The following table reports the Poisson's ratio and Grüneisen parameter of 10 crystals of two elements. All values were computed at the PBE level with VASP 6.6.1.

| crystal | Poisson's ratio | Grüneisen parameter at 300 K |
|---|---|---|
| InPd (CsCl type) | 0.3859 | 2.984 |
| ZnO (zinc blende) | 0.3586 | 0.656 |
| NaLi3 (Fm-3m) | 0.3543 | 1.003 |
| NbW (CsCl type) | 0.3476 | 1.733 |
| CaF2 (fluorite) | 0.2905 | 1.853 |
| YCu (CsCl type) | 0.2805 | 1.585 |
| SiGe7 (P-43m) | 0.1986 | 0.781 |
| ScAl3 (Cu3Au type) | 0.1893 | 1.608 |
| MgO (rock salt) | 0.1884 | 1.605 |
| SiC (zinc blende) | 0.1597 | 0.735 |

A comparison of the Grüneisen parameter with the Poisson's ratio reveals no clear trend for the crystals listed.